### Calculated net spin moment per atom, density of states near the Fermi level and degree of spin polarisation near the Fermi level of crystals of four elements

Using r2SCAN in VASP, we calculated the net spin moment per atom, density of states near the Fermi level and degree of spin polarisation near the Fermi level of 10 crystals of four elements, and the results are collected in the table below.

\begin{tabular}{lrrr}
\hline
crystal & net moment per atom (μB) & DOS within 0.2 eV of the Fermi level (states/eV per atom) & degree of spin polarisation (\%) \\
\hline
Nb2CrCN2 (Imm2) & 0.391 & 0.4 & 23.3 \\
MnFeNiPd (P4mm) & 2.028 & 0.6 & 58.0 \\
MnFeNi3Pd3 (P-4m2) & 1.294 & 0.5 & 46.3 \\
Fe3CoNiPt (P4mm) & 2.028 & 0.9 & 70.8 \\
Fe2Ni3Pd2Pt (Pmm2) & 1.263 & 0.6 & 57.3 \\
Sr2FeBiO6 (Fm-3m) & 0.494 & 0.1 & 46.7 \\
MnGa2Pt4Re (R-3m) & 0.796 & 0.5 & 0.7 \\
AlInFe4B4 (Cmmm) & 0.600 & 0.2 & 34.8 \\
Ba2NbRuO6 (Fm-3m) & 0.100 & 0.3 & 99.9 \\
MgCd2NiO4 (P3m1) & 0.257 & 0.2 & 88.6 \\
\hline
\end{tabular}

As a loose trend, the density of states near the Fermi level is higher in those crystals whose net spin moment per atom is larger. The trend is not without exceptions. The net spin moment per atom of Sr2FeBiO6 is larger than that of Ba2NbRuO6, 0.494 μB compared with 0.100 μB, but the density of states near the Fermi level of Sr2FeBiO6 is lower: 0.1 states/eV per atom against 0.3 states/eV per atom. Another pair that goes against the trend is AlInFe4B4 and Nb2CrCN2. Although AlInFe4B4 has a larger net spin moment per atom (0.600 μB, against 0.391 μB for Nb2CrCN2), its density of states near the Fermi level is lower: 0.2 states/eV per atom as opposed to 0.4 states/eV per atom. The 3 crystals that contain oxygen have a mean net spin moment per atom of 0.284 μB, against 1.200 μB for the rest.